The table lists the electron affinity, band gap and ionisation energy of 6 sheets that contain tellurium. I calculated all values with PBE in CP2K. I took the structures from an earlier relaxation with rev-vdW-DF2.

```
crystal                   form  electron affinity (eV)  band gap (eV)  ionisation energy (eV)
CdMoTeO6              2 layers                    4.91          3.054                     8.0
SnSb2Te4          single layer                    4.24          0.636                     4.9
MoTe2                 2 layers                    3.75          0.963                     4.7
WMoTe4                2 layers                    3.65          0.983                     4.6
PbSb2Te4  parallel, Te over Sb                    3.54          0.445                     4.0
WTe2                  4 layers                    2.89          1.025                     3.9
```

At the top of the electron affinity range is CdMoTeO6 with 4.91 eV, and at the bottom is WTe2 with 2.89 eV. Here the ionisation energy and the electron affinity give one and the same ranking of the crystals.